Films that contain selenium: computed electron affinity and ionisation energy

The table below lists the electron affinity and ionisation energy of 16 films that contain selenium, all calculated with LDA in GPAW 26.7.0. The crystal structures had been relaxed beforehand with PBEsol.

| crystal | crystal structure | film | electron affinity (eV) | ionisation energy (eV) |
|---|---|---|---|---|
| MgSe(11-20) | wurtzite | 8.4 Å | 3.80 | 6.53 |
| MgZnSe2(11-20) | P3m1 | 10.2 Å | 4.03 | 6.19 |
| ZnCdSe2(11-20) | P3m1 | 4.1 Å | 3.65 | 6.16 |
| Zn2SeS(11-20) | R3m | 7.8 Å | 4.01 | 6.07 |
| MgZn3Se2S2(11-20) | P3m1 | 9.8 Å | 3.92 | 6.04 |
| Zn3Se2S(100) | Cmc2_1 | 17.6 Å | 4.22 | 5.99 |
| HgCdSe2(11-20) | P3m1 | 4.3 Å | 3.95 | 5.79 |
| CdHgSeS(11-20) | R3m | 6.4 Å | 4.74 | 5.78 |
| ZnBe2CdTe3Se(010) | Cm | 10.3 Å | 3.63 | 5.68 |
| Zn2TeSe(11-20) | P3m1 | 10.3 Å | 3.97 | 5.57 |
| BaTiAg2Se4(001) | I222 | 12.6 Å | 4.60 | 5.29 |
| TeSe2(10-11) | – | 10 Å, Se at the surface | 4.95 | 5.07 |
| Ge2SnTe2Se(010) | Cm | 8.3 Å | 4.13 | 4.81 |
| TlBiTeSe(11-20) | R3m | 8.7 Å | 4.05 | 4.80 |
| TlHgSe(001) | – | 7 Å, Tl at the surface | 4.11 | 4.52 |
| KHgSe(001) | – | 7 Å, K at the surface | 2.66 | 3.56 |

Of all the entries, TeSe2(10-11) reaches the largest electron affinity and KHgSe(001) the smallest electron affinity, at 4.95 eV and 2.66 eV respectively. Within this set, the ionisation energy and the electron affinity do not follow each other in any clear way. For CdHgSeS(11-20), the ionisation energy is 5.78 eV and the electron affinity is 4.74 eV. For ZnBe2CdTe3Se(010), the ionisation energy is nearly the same at 5.68 eV, while the electron affinity is clearly different at 3.63 eV.